### Table of minimum direct gaps for crystals that contain lanthanum

For 11 crystals that contain lanthanum, we calculated the minimum direct gaps with PBE0, running VASP. Here is what came out. All geometries come from an earlier relaxation with PBEsol. The mean atomic mass needs no calculation, since the formula fixes it.

```
crystal    structure  minimum direct gap (eV)  mean atomic mass (u)
La3ScO6           R3                      6.0                 55.77
KLaHf2O6        Amm2                      6.1                 63.10
La2YAlO6        P3m1                      5.2                 48.97
La2O3          P-3m1                      6.2                 65.16
KLaSn2O6      P4/mmm                      4.4                 51.14
KLaHf2O6      P4/mmm                      6.0                 63.10
LaPO4         P6_222                      7.9                 38.98
KLaTi2O6        Amm2                      4.2                 36.97
La2AsN          P3m1                      2.6                 91.69
La2SeO2        P-3m1                      4.4                 77.76
Sr2LaTaO6        R-3                      6.2                 59.11
```

The minimum direct gap is largest for LaPO4 and smallest for La2AsN, with values of 7.9 eV and 2.6 eV. Knowing the minimum direct gap of a crystal in this table tells us little about its mean atomic mass.